## Summary of effective electron mass and band gap across single layers

Entries: 6 single layers. Columns: effective electron mass and band gap, as calculated with optB88-vdW in CP2K. The crystal structures had been relaxed with r2SCAN+D3(BJ) before these calculations.

| crystal | electron mass (mₑ) | band gap (eV) |
|---|---|---|
| ZrHfSn2S8 | 0.736 | 1.4 |
| Sb2S2O | 0.559 | 2.0 |
| HfS2 | 0.449 | 1.4 |
| ZrHf2Te2S4 | 0.445 | 0.6 |
| W2Se3S | 0.354 | 1.6 |
| InSe | 0.177 | 1.5 |

The effective electron mass and the band gap show no clear relation in this table. Of the entries, 3 contain hafnium. Their band gap averages 1.1 eV, that of the others 1.7 eV.